Results for crystals that contain lead: band gap and effective electron mass

For 6 crystals that contain lead, the table shows the band gap and effective electron mass. These were obtained from RPBE calculations in GPAW. Before these calculations, the structures were relaxed with PBE.

```
crystal             band gap (eV)  electron mass (mₑ)
ZrHfPb2O6 (R3m)               3.1                0.36
PbZrO3 (Amm2)                 2.8                0.36
ZrHfPb2O6 (P4mm)              2.3                0.33
LaTaPb2O6 (Pmm2)              2.1                0.43
ZnPbTe2 (R3m)                 0.8                0.44
Ba2ZrPbO6 (P4/mmm)            0.3                0.19
```

The band gap ranges from 0.3 eV for Ba2ZrPbO6 to 3.1 eV for ZrHfPb2O6 (R3m). For these crystals, the band gap and the effective electron mass appear unrelated.